**Effective hole mass, band gap and effective electron mass of crystals that contain zinc**

The effective hole mass, band gap and effective electron mass of 11 crystals that contain zinc are given below. Each value is a calculated result. The calculations used PW91 in SIESTA.

```
crystal     structure  hole mass (mₑ)  band gap (eV)  electron mass (mₑ)
ZnCdHg2S4          Pm            0.17            0.4                0.07
ScZnTlO4          R3m            1.45            0.9                0.22
Mg6ZnS7          R-3m            0.90            1.9                0.39
MgZn3Cd2O6         Cm            0.44            0.7                0.14
MgZn2O3        P6_3mc            0.70            1.5                0.22
MgZn3O4            Cm            0.69            1.4                0.21
Zn3CdO4            Cm            0.30            0.4                0.10
Mg6ZnSe7         R-3m            0.68            1.2                0.31
ZnH2SO5           P-1            2.27            4.4                0.49
Zn4HgS5           R3m            0.48            0.9                0.14
Mg2Zn2CdO5        R3m            1.03            0.9                0.20
```

4 crystals contain cadmium. Their mean band gap is 0.6 eV. The mean for the others is 1.7 eV. The effective electron mass mostly grows with the band gap. A few crystals may break this pattern. MgZn2O3 and Mg6ZnSe7 go against this tendency. MgZn2O3 has the larger band gap, 1.5 eV against 1.2 eV. Yet its effective electron mass is smaller, 0.22 mₑ against 0.31 mₑ.